**Density of states near the Fermi level and Poisson's ratio: results for crystals of two elements**

This table holds density of states near the Fermi level and Poisson's ratio for 9 crystals of two elements. The calculations used PW91 as implemented in VASP 6.6.1.

| crystal | structure | DOS within 0.2 eV of the Fermi level (states/eV per atom) | Poisson's ratio |
|---|---|---|---|
| SiC | NiAs type | 0.116 | 0.2359 |
| ScSe | NiAs type | 0.689 | 0.2515 |
| ScTe | NiAs type | 0.807 | 0.2778 |
| NaBi | P4/mmm | 0.402 | 0.2805 |
| FeNi3 | Cu3Au type | 0.807 | 0.2922 |
| HfRu | CsCl type | 0.224 | 0.2929 |
| FeRu | CsCl type | 1.393 | 0.3190 |
| FePt3 | Cu3Au type | 1.214 | 0.3460 |
| TaNb | CsCl type | 1.521 | 0.3847 |

In most cases, the crystal with the higher density of states near the Fermi level also has the higher Poisson's ratio. ScTe is an exception. Its density of states near the Fermi level is higher than that of HfRu (0.807 states/eV per atom against 0.224 states/eV per atom), but its Poisson's ratio is lower (0.2778 against 0.2929).